For each of 16 crystals of space group P-62m, the workflow calculated the elastic constant C12, shear modulus, elastic constant C44 and mean nearest-neighbour distance with PET-OMat-S, using UPET. The results are collected in the following table.

```
crystal      C12 (GPa)  shear modulus (GPa)  C44 (GPa)  mean nearest-neighbour distance (Å)
TaC             192.07                131.1        131                               2.1477
ZrRuC           117.35                132.0        137                               2.3857
Ti3Ni3SiGe2     102.16                 77.3        107                               2.4627
Ti12Si4BC        82.01                 93.6        108                               2.4813
CuRhAs          147.78                 14.7          5                               2.4912
V3As2Se3         82.51                 23.1         11                               2.5131
Zr3Co3SiGe2     105.92                 76.0        111                               2.5414
Ta6Si2B         147.57                119.5        136                               2.5581
Y3Te3N           28.16                 22.2         13                               2.5860
Li6CoSb2         20.76                 14.3          6                               2.7715
YGaPt            75.98                 34.1         51                               2.7907
Hf6Ga2Mo         83.69                 28.4         66                               2.8187
Hf6Ga2Re         91.41                 39.5         69                               2.8258
AlAu5           125.92                  5.6         10                               2.8578
Ba2NaLiP2        33.27                 12.2         26                               3.0356
Mg10InPb         26.89                 11.7         11                               3.1918
```

For most pairs of crystals in the table, the one whose mean nearest-neighbour distance is larger has the lower shear modulus. The comparison between Hf6Ga2Re and CuRhAs departs from this pattern, since Hf6Ga2Re has the larger mean nearest-neighbour distance, 2.8258 Å against 2.4912 Å, while its shear modulus is higher, 39.5 GPa against 14.7 GPa. With mean nearest-neighbour distance values of 2.4813 Å and 2.4912 Å, Ti12Si4BC and CuRhAs are close in this respect, but their shear modulus values of 93.6 GPa and 14.7 GPa set them clearly apart. Among all entries, Mg10InPb shows the largest mean nearest-neighbour distance and TaC the smallest mean nearest-neighbour distance, with values of 3.1918 Å and 2.1477 Å respectively.